Calculated density of states near the Fermi level and change in volume per atom for 17 point defects in crystals that contain titanium are tabulated here. Method: LDA, program: CP2K 2026.2.

| crystal | crystal structure | defect | DOS within 0.4 eV of the Fermi level (states/eV per atom) | change in volume (%) |
|---|---|---|---|---|
| TiS2 | CdI2 type | 11.1% Sc, +3% biaxial strain in the (0001) plane | 0.18 | -0.335 |
| Ti2CN | P4/mmm | 25% O | 0.32 | 0.185 |
| TiMoSeS3 | P3m1 | Sb-doped, cell of 24 atoms | 0.34 | 3.684 |
| ZrTiSi2 | Pmn2_1 | 12.5% Ge | 0.35 | 0.756 |
| TiH2 | I4/mmm | 25% O | 0.36 | 11.307 |
| Zr3Ti4N7 | Immm | 25% Sn | 0.36 | 6.147 |
| ZrTi3N4 | Cmmm | 25% O | 0.37 | 0.872 |
| ZrTiN2 | Cmmm | 12.5% Sn | 0.37 | 2.001 |
| Ti2Si3Ge | C222 | 5.56% Ga | 0.39 | 0.579 |
| TiMoS4 | P-6m2 | As-doped, cell of 24 atoms | 0.39 | -0.326 |
| TiSnSe4 | P-3m1 | 25% Bi | 0.43 | 4.606 |
| TiCrC2 | R-3m | Mo-doped, cell of 28 atoms | 0.50 | 1.995 |
| Ti4Ni4Si3Ge | Pm | 12.5% Sc | 0.57 | 1.424 |
| Ti4ZnPbN2 | P-6m2 | 25% O | 0.58 | 0.043 |
| Ti2TeSe2S | P-3m1 | 8.33% P | 0.59 | -0.365 |
| ZrTi2C | P6_3/mmc | 25% P | 0.87 | 4.060 |
| TiCo2 | cubic Laves | 25% Sc | 1.29 | 2.088 |

Across these entries the change in volume per atom and the density of states near the Fermi level vary without a clear pattern between them. The density of states near the Fermi level spans 0.18 states/eV per atom (TiS2 with 11.1% Sc) to 1.29 states/eV per atom (TiCo2 with 25% Sc).